# Computed formation energy and mean nearest-neighbour distance of crystals of space group C2/m

For 9 crystals of space group C2/m, the table reports the formation energy and mean nearest-neighbour distance. These are calculated values: VASP 6.6.1 was used with PBEsol throughout.

| crystal | formation energy (eV/atom) | mean nearest-neighbour distance (Å) |
|---|---|---|
| Hf2Ta3O10 | -2.900 | 2.110 |
| Y2Sc4Al3InN10 | -1.486 | 2.156 |
| Y2ScInN4 | -1.388 | 2.331 |
| Y6ScAlN8 | -1.738 | 2.337 |
| Al2Cu3 | -0.185 | 2.519 |
| SrCaCd4P4 | -0.591 | 2.683 |
| NaLiPd6 | -0.057 | 2.692 |
| Na6ZnSn2 | -0.160 | 2.967 |
| Na6HgSn2 | -0.209 | 3.033 |

There is a tendency, with some exceptions, for the formation energy to be higher in crystals where the mean nearest-neighbour distance is larger. Not every pair follows the trend. Na6HgSn2, whose mean nearest-neighbour distance is larger than that of NaLiPd6 (3.033 Å versus 2.692 Å), has a formation energy of -0.209 eV/atom, which is lower than the -0.057 eV/atom found for NaLiPd6. The mean nearest-neighbour distance ranges from 2.110 Å for Hf2Ta3O10 to 3.033 Å for Na6HgSn2.